# Films with (010) faces: calculated ionisation energy, electron affinity and minimum direct gap

This table covers 11 films with (010) faces. The columns give ionisation energy, electron affinity and minimum direct gap, calculated with LDA using GPAW 26.7.0. The geometries used here were relaxed with PBE first.

| crystal | crystal structure | film | ionisation energy (eV) | electron affinity (eV) | minimum direct gap (eV) |
|---|---|---|---|---|---|
| HfO2(010) | Pca2_1 | 5.1 Å | 7.531 | 4.197 | 3.45 |
| Zr2SO3(010) | – | 10 Å, S at the surface | 7.220 | 5.133 | 2.10 |
| SiO2(010) | Cc | 13.2 Å | 6.880 | 5.296 | 1.58 |
| ZrHfO4(010) | P2_1/m | 7.2 Å | 6.314 | 2.813 | 3.56 |
| AlGa3AsP3(010) | Cm | 7.9 Å | 5.571 | 4.382 | 1.55 |
| ZnBe3TeSe2S(010) | Cm | 3.8 Å | 5.488 | 3.749 | 2.13 |
| Ga4As3P(010) | Cm | 6.0 Å | 5.268 | 4.909 | 0.61 |
| Ge3TeSeS(010) | Cm | 8.0 Å | 5.083 | 4.135 | 1.14 |
| ScAlGaN3(010) | Imm2 | 6.6 Å | 4.863 | 3.046 | 1.82 |
| GeSnSb2Te5(010) | Cm | 6.2 Å | 4.659 | 3.898 | 0.85 |
| Ba3Cd2Sb4(010) | C2/m | 4.9 Å | 3.488 | 3.069 | 0.64 |

For the ionisation energy, Ba3Cd2Sb4(010) marks the low end of the table and HfO2(010) the high end. On the whole, the minimum direct gap follows the ionisation energy upward. SiO2(010) and ZnBe3TeSe2S(010) go against the tendency. The ionisation energy is higher for SiO2(010), at 6.880 eV against 5.488 eV. Its minimum direct gap is still smaller, at 1.58 eV against 2.13 eV. The mean ionisation energy is 6.986 eV among the 4 crystals that contain oxygen. It is 4.917 eV among the others.